## Calculated band gap and mean nearest-neighbour distance of crystals of space group Cm that contain sulfur

Here are 10 crystals of space group Cm that contain sulfur with their band gap and mean nearest-neighbour distance. Every value was computed with LDA, and the runs were done in SIESTA.

| crystal | band gap (eV) | mean nearest-neighbour distance (Å) |
|---|---|---|
| Ti2Se3S | 0.0 | 2.4543 |
| Mg5PbSe3S3 | 2.0 | 2.4899 |
| Mg3Zn3Se5S | 1.8 | 2.4331 |
| ZrSi2SnSO7 | 1.5 | 1.7395 |
| Hf2Se3S | 0.2 | 2.5732 |
| Nb2WMoS8 | 0.0 | 2.4056 |
| Zn3Cd3Te5S | 0.7 | 2.5783 |
| ZnHgS2 | 0.6 | 2.3820 |
| ZnPb3Se2S2 | 0.6 | 2.5741 |
| Zr2Se3S | 0.0 | 2.5943 |

Among these crystals, Zr2Se3S has the largest mean nearest-neighbour distance, at 2.5943 Å, while ZrSi2SnSO7 has the smallest mean nearest-neighbour distance, at 1.7395 Å. Across this set, knowing the mean nearest-neighbour distance of a crystal says little about its band gap. Keep in mind that LDA usually gives band gaps smaller than those found by measurement.